This table gives the work function, mean nearest-neighbour distance and surface energy of 11 films that contain gold. The values come from r2SCAN calculations run in VASP.

| crystal | crystal structure | film | work function (eV) | mean nearest-neighbour distance (Å) | surface energy (J/m²) |
|---|---|---|---|---|---|
| LaAu(010) | Cmcm | 17.0 Å | 2.73 | 3.1413 | 0.8 |
| MgGaAu2(10-10) | P6_3/mmc | 3.8 Å | 4.26 | 2.6732 | 1.2 |
| InAuO2(10-10) | R-3m | 3.8 Å | 5.79 | 2.0224 | 1.4 |
| K2Au3(100) | Immm | 7.3 Å | 3.18 | 2.9642 | 0.5 |
| GaAu(001) | Pnma | 9.4 Å | 4.29 | 2.6225 | 0.9 |
| ScAuSi(11-20) | P-6m2 | 4.2 Å | 4.40 | 2.6113 | 1.5 |
| In4Au(110) | Ccce | 5.6 Å | 4.13 | 2.7934 | 0.5 |
| BeAu(001) | P2_13 | 4.7 Å | 4.72 | 2.3295 | 1.0 |
| AgAu3(111) | Cu3Au type | 9.4 Å | 4.93 | 2.8942 | 0.9 |
| In2Au(110) | antifluorite | 9.2 Å | 4.30 | 2.8377 | 0.7 |
| YAuSn(110) | half-Heusler | 9.4 Å | 3.81 | 2.8418 | 1.3 |

The mean nearest-neighbour distance mostly falls as the work function rises. Crystals with a larger work function usually show a smaller mean nearest-neighbour distance. AgAu3(111) and MgGaAu2(10-10) form an exception. The work function of AgAu3(111) is 4.93 eV, against 4.26 eV for MgGaAu2(10-10). The mean nearest-neighbour distance of AgAu3(111) is 2.8942 Å, which is larger than the 2.6732 Å of MgGaAu2(10-10). The largest mean nearest-neighbour distance in the table belongs to LaAu(010), at 3.1413 Å. The smallest belongs to InAuO2(10-10), at 2.0224 Å.